**Computed surface energy, mean nearest-neighbour distance and minimum direct gap for films that contain hafnium**

The table that follows reports the surface energy, mean nearest-neighbour distance and minimum direct gap of 12 films that contain hafnium, each calculated with PBEsol in VASP.

```
crystal          crystal structure    film  surface energy (J/m²)  mean nearest-neighbour distance (Å)  minimum direct gap (eV)
SrHfBiSb(11-20)                R3m   4.3 Å                    0.7                               2.9334                      0.8
SrHfSb2(11-20)                R-3m   4.2 Å                    0.7                               2.9118                      0.9
RbHfAgTe3(010)              P2_1/m   8.3 Å                    0.3                               2.8575                      1.2
Zr2HfS6(11-20)               P-3m1   7.0 Å                    0.3                               2.4542                      0.9
Sr2HfSnO6(100)                I4/m   8.5 Å                    1.3                               2.1026                      2.5
ZrHfO4(010)                     Pc  15.1 Å                    1.9                               2.0583                      3.6
HfTa2O6(11-20)               P-3m1   7.2 Å                    0.7                               1.9815                      0.5
Li2HfF6(10-10)               P-31m  12.9 Å                    0.3                               1.9665                      7.6
HfO2(001)                   rutile   6.4 Å                    1.7                               1.9391                      4.2
HfSiC2(11-20)                 P3m1  10.1 Å                    1.5                               1.9082                      1.4
HfTiO4(100)                     C2   9.7 Å                    1.1                               1.8832                      3.0
HfSiO4(110)               I4_1/amd   7.0 Å                    1.4                               1.7217                      4.3
```

Of all the entries, SrHfBiSb(11-20) reaches the largest mean nearest-neighbour distance, 2.9334 Å, whereas HfSiO4(110) shows the smallest, 1.7217 Å. The mean nearest-neighbour distance and the minimum direct gap largely run against each other, so a larger mean nearest-neighbour distance mostly comes with a smaller minimum direct gap. Compare RbHfAgTe3(010) with HfTa2O6(11-20). The mean nearest-neighbour distance is larger for RbHfAgTe3(010) (2.8575 Å against 1.9815 Å), but the minimum direct gap of RbHfAgTe3(010) is larger (1.2 eV against 0.5 eV). The comparison of ZrHfO4(010) with HfSiC2(11-20) departs from the tendency as well, since ZrHfO4(010) has the larger mean nearest-neighbour distance, 2.0583 Å compared with 1.9082 Å, while its minimum direct gap is larger, at 3.6 eV against 1.4 eV. The mean nearest-neighbour distance of HfTa2O6(11-20) (1.9815 Å) is close to that of Li2HfF6(10-10) (1.9665 Å), whereas their minimum direct gap is clearly different (0.5 eV and 7.6 eV).